# A table of crystals that contain selenium with band gaps

Here are 10 crystals that contain selenium. We calculated their band gaps with PBEsol, using GPAW. The mean atomic mass is just the formula, worked out. No calculation needed.

| crystal | structure | mean atomic mass (u) | band gap (eV) |
|---|---|---|---|
| Cd2HgSe2S | P3m1 | 103 | 0.000 |
| SbSe3 | P4/mmm | 90 | 0.000 |
| ZnCd4Se3S2 | Imm2 | 82 | 0.700 |
| Zr3HfSe8 | P-4m2 | 90 | 0.228 |
| Y2Se3 | P-3m1 | 83 | 1.014 |
| TaNbSe5 | Pm | 96 | 0.000 |
| BeCd2Te2Se | P3m1 | 95 | 0.551 |
| CdHgTeSe | R3m | 130 | 0.000 |
| MgZn2Te2Se | Imm2 | 82 | 1.171 |
| Li4SeS | R-3m | 23 | 2.838 |

The mean atomic mass and the band gap mostly pull in opposite directions. The crystals with the higher mean atomic mass tend to have the smaller band gap. The trend isn't perfect. Compare BeCd2Te2Se with SbSe3. Mean atomic mass: 95 u and 90 u. Band gap: 0.551 eV and 0.000 eV. So BeCd2Te2Se has the higher mean atomic mass, but its band gap is larger.